### Crystals of two elements: calculated minimum direct gaps

For 8 crystals of two elements, the minimum direct gaps were calculated with PBEsol+D3 using GPAW 26.7.0 and are given below. Structural relaxation was done separately, with r2SCAN, before these calculations. The mean atomic mass is derived from the composition and does not depend on the calculations.

| crystal | mean atomic mass (u) | minimum direct gap (eV) |
|---|---|---|
| GeO2 (P3_121) | 34.9 | 3.6 |
| GeC (P3m1) | 42.3 | 3.2 |
| Li2S (Pn-3m) | 15.3 | 3.0 |
| MgSe (wurtzite) | 51.6 | 2.5 |
| Ge3N4 (P31c) | 39.1 | 2.3 |
| Ag2S (Pn-3m) | 82.6 | 1.6 |
| AlSb (zinc blende) | 74.4 | 1.4 |
| In2O3 (R-3c) | 55.5 | 1.1 |

The minimum direct gap and the mean atomic mass tend to run in opposite directions: a larger minimum direct gap usually comes with a lower mean atomic mass. Ag2S does not follow this tendency: its minimum direct gap is larger than that of In2O3 (1.6 eV compared with 1.1 eV), yet its mean atomic mass is higher (82.6 u compared with 55.5 u). The minimum direct gap ranges from 1.1 eV for In2O3 to 3.6 eV for GeO2. Of the crystals in the table, 3 contain germanium. Their mean minimum direct gap is 3.0 eV, while the others average 1.9 eV.